## Point defects in crystals that contain aluminium compared by outward shift of the neighbours, maximum shift of a host atom and defect formation energy

The table lists the outward shift of the neighbours, maximum shift of a host atom and defect formation energy of 14 point defects in crystals that contain aluminium. All values were calculated with PET-OMat-S in UPET 0.3.1.

| crystal | crystal structure | defect | mean outward shift of neighbours (Å) | max. shift of a host atom (Å) | defect formation energy (eV) |
|---|---|---|---|---|---|
| TaNbAl12Mo2 | Pmmm | Al vacancy (site 2 of 6), cell of 31 atoms | −0.038 | 0.084 | 1.530 |
| Sc3AlN4 | Pmmm | Al vacancy, +0.75% biaxial strain in the (100) plane, cell of 31 atoms | 0.184 | 0.251 | 6.854 |
| AlIn3As2P2 | Pm | Al-on-In antisite (site 3 of 3), cell of 32 atoms | −0.149 | 0.151 | −0.565 |
| AlGa2N3 | P3m1 | N vacancy (site 4 of 6), cell of 47 atoms | 0.015 | 0.025 | 4.515 |
| TiAl | P4/mmm | Ti-on-Al antisite, cell of 32 atoms | −0.017 | 0.028 | −0.025 |
| AlInIr6 | P4/mmm | Al-on-Ir antisite (next to 4 Al and 8 Ir), cell of 32 atoms | −0.013 | 0.098 | −1.531 |
| Al2Ga3Sb5 | Cm | Al-on-Ga antisite (site 3 of 3), cell of 30 atoms | 0.004 | 0.006 | −0.008 |
| Sc5Al3N8 | Cmm2 | Al vacancy (site 1 of 2), cell of 31 atoms | 0.154 | 0.182 | 7.637 |
| Al2Si | CdI2 type | Al-on-Si antisite, cell of 27 atoms | −0.034 | 0.142 | −0.128 |
| AlGaInN3 | Cm | In-on-Ga antisite (site 1 of 2), cell of 36 atoms | 0.149 | 0.158 | 1.163 |
| Al2SeS | – | Al-on-Se antisite, sheet, cell of 36 atoms | 0.364 | 0.471 | 3.758 |
| Al5InN6 | Cm | Al vacancy (site 1 of 5), cell of 35 atoms | 0.254 | 0.285 | 9.132 |
| AlPt5P | P4/mmm | Al vacancy, cell of 27 atoms | −0.009 | 0.025 | 3.139 |
| TiAl2Ag | P4/mmm | Al vacancy, cell of 31 atoms | −0.022 | 0.146 | 1.721 |

Where the defect formation energy is higher, the outward shift of the neighbours is mostly larger too. Compare the Al vacancy in TaNbAl12Mo2 with the Al-on-Ir antisite in AlInIr6. The defect formation energy of the Al vacancy in TaNbAl12Mo2 is higher, at 1.530 eV versus −1.531 eV. Its outward shift of the neighbours, at −0.038 Å versus −0.013 Å, is smaller all the same. The mean outward shift of the neighbours is 0.151 Å for the 5 crystals that contain nitrogen. It is 0.010 Å for the remaining ones.

Each defect is neutral. The pure elements serve as the source and sink of atoms in the energies.